For 7 crystals that contain hafnium we calculated the band gaps with optB88-vdW in CP2K 2026.2, and the results are in the table below. We relaxed the structures with PBE+D3(BJ) first and then ran the calculations on them. Keep in mind that the mean atomic mass is worked out from the formula alone.

| crystal | structure | band gap (eV) | mean atomic mass (u) |
|---|---|---|---|
| ZrHf3N4Cl4 | Cm | 2.071 | 68.7 |
| HfPtS4 | P2/m | 0.704 | 83.6 |
| HfBrN | Pmmn | 2.291 | 90.8 |
| ZrHf2Se6 | P-3m1 | 0.243 | 102.4 |
| ZrHf4Se10 | P-3m1 | 0.238 | 106.3 |
| Zr2Hf2Te3Se5 | Pm | 0.000 | 109.8 |
| Hf4Te3Se5 | Cm | 0.000 | 124.3 |

- If we split the table, the 4 crystals that contain selenium average 0.120 eV in band gap, and the remaining ones 1.689 eV.
- On the whole, the band gap and the mean atomic mass move in opposite directions: a larger band gap tends to come with a lower mean atomic mass.
- The trend breaks for HfBrN and ZrHf3N4Cl4. HfBrN has a band gap of 2.291 eV and ZrHf3N4Cl4 one of 2.071 eV, yet the mean atomic mass is 90.8 u for HfBrN and 68.7 u for ZrHf3N4Cl4, so higher for HfBrN.